Calculations with PBEsol in VASP gave the lattice parameter a and formation energy shown here. The table contains 12 crystals of space group R-3c that contain bismuth.

```
crystal,a (Å),formation energy (eV/atom)
LiBiSe3,7.7082,-0.2363
NiBiO3,5.4442,-1.0498
Bi2O3,6.3087,-1.2657
AlBiO3,5.3607,-2.1948
Pd2RuBi3,7.2820,-0.0870
KBiO3,5.9660,-1.1839
ScBiO3,5.7334,-2.3880
Pd2PtBi3,7.4474,-0.2963
GaBiO3,5.5255,-1.5686
LiBiO3,5.4043,-1.2808
LiBiS3,7.2259,-0.1797
TiBiO3,5.7075,-2.1477
```

LiBiSe3 has the largest lattice parameter a, with 7.7082 Å. AlBiO3 has the smallest, with 5.3607 Å. The lattice parameter a mostly rises with the formation energy. Crystals with a higher formation energy usually show a larger lattice parameter a. Against the trend, the lattice parameter a of LiBiO3 is smaller than that of ScBiO3, at 5.4043 Å against 5.7334 Å. This holds although the formation energy of LiBiO3 is higher, at −1.2808 eV/atom against −2.3880 eV/atom. The comparison of NiBiO3 with Bi2O3 gives another counterexample. For formation energy, the values are −1.0498 eV/atom for NiBiO3 and −1.2657 eV/atom for Bi2O3, so the formation energy of NiBiO3 is higher. For lattice parameter a, the values are 5.4442 Å for NiBiO3 and 6.3087 Å for Bi2O3, so the lattice parameter a of NiBiO3 is smaller. Split the table by whether the crystals contain oxygen. The 8 that do have a mean lattice parameter a of 5.6813 Å. The others average 7.4159 Å.